**Defect formation energy, maximum shift of a host atom and outward shift of the neighbours of point defects in crystals that contain gold**

Below are 12 point defects in crystals that contain gold. For each one the defect formation energy, maximum shift of a host atom and outward shift of the neighbours were calculated with PET-MAD-S 1.6, using UPET.

```json
[
  {"crystal": "CuAuSn", "crystal structure": "I4/mmm", "defect": "Au-on-Cu antisite, cell of 30 atoms", "defect formation energy (eV)": 0.1, "max. shift of a host atom (Å)": 0.142, "mean outward shift of neighbours (Å)": 0.1},
  {"crystal": "Ag6AuPd", "crystal structure": "P4/mmm", "defect": "Au-on-Pd antisite, cell of 32 atoms", "defect formation energy (eV)": 0.1, "max. shift of a host atom (Å)": 0.025, "mean outward shift of neighbours (Å)": 0.0},
  {"crystal": "SrAu5", "crystal structure": "P6/mmm", "defect": "Sr vacancy, cell of 53 atoms", "defect formation energy (eV)": 0.6, "max. shift of a host atom (Å)": 0.171, "mean outward shift of neighbours (Å)": 0.0},
  {"crystal": "Au3Pt5", "crystal structure": "I4/mmm", "defect": "Au vacancy (next to 4 Au and 8 Pt), cell of 31 atoms", "defect formation energy (eV)": 0.6, "max. shift of a host atom (Å)": 0.100, "mean outward shift of neighbours (Å)": -0.1},
  {"crystal": "Au2Bi", "crystal structure": "cubic Laves", "defect": "Bi vacancy, cell of 23 atoms", "defect formation energy (eV)": 0.7, "max. shift of a host atom (Å)": 0.241, "mean outward shift of neighbours (Å)": -0.1},
  {"crystal": "CdAuSb", "crystal structure": "half-Heusler", "defect": "Sb vacancy, cell of 23 atoms", "defect formation energy (eV)": 0.8, "max. shift of a host atom (Å)": 0.183, "mean outward shift of neighbours (Å)": 0.1},
  {"crystal": "GaInAu", "crystal structure": "half-Heusler", "defect": "Ga-on-In antisite, cell of 24 atoms", "defect formation energy (eV)": 0.1, "max. shift of a host atom (Å)": 0.124, "mean outward shift of neighbours (Å)": -0.1},
  {"crystal": "AuSn2", "crystal structure": "fluorite", "defect": "Au vacancy, cell of 23 atoms", "defect formation energy (eV)": 0.7, "max. shift of a host atom (Å)": 0.131, "mean outward shift of neighbours (Å)": -0.1},
  {"crystal": "NaAu2", "crystal structure": "cubic Laves", "defect": "Na-on-Au antisite, cell of 24 atoms", "defect formation energy (eV)": -0.2, "max. shift of a host atom (Å)": 0.083, "mean outward shift of neighbours (Å)": 0.0},
  {"crystal": "Ga2Au", "crystal structure": "antifluorite", "defect": "Ga-on-Au antisite, cell of 24 atoms", "defect formation energy (eV)": 0.2, "max. shift of a host atom (Å)": 0.025, "mean outward shift of neighbours (Å)": 0.0},
  {"crystal": "In3Au2Sb", "crystal structure": "R3m", "defect": "Au vacancy (next to 7 In and 1 Sb), +2% biaxial strain in the (0001) plane, cell of 23 atoms", "defect formation energy (eV)": 0.8, "max. shift of a host atom (Å)": 0.264, "mean outward shift of neighbours (Å)": -0.2},
  {"crystal": "Au", "crystal structure": "I4/mmm", "defect": "Au vacancy, +1.6% biaxial strain in the (001) plane, cell of 26 atoms", "defect formation energy (eV)": 0.5, "max. shift of a host atom (Å)": 0.058, "mean outward shift of neighbours (Å)": -0.1}
]
```

Crystals with a higher defect formation energy mostly have a larger maximum shift of a host atom as well. Compare the Au vacancy in Au3Pt5 and the Au-on-Cu antisite in CuAuSn. The defect formation energy is higher for the Au vacancy in Au3Pt5, 0.6 eV against 0.1 eV. Still, the maximum shift of a host atom of the Au vacancy in Au3Pt5 is smaller, 0.100 Å against 0.142 Å. Likewise, the Au vacancy in Au does not follow the trend when set beside the Ga-on-In antisite in GaInAu. It has a higher defect formation energy (0.5 eV against 0.1 eV). Yet its maximum shift of a host atom is smaller (0.058 Å against 0.124 Å). We treat neutral defects only. Atoms are exchanged with the pure elements, and the energies are given on that basis.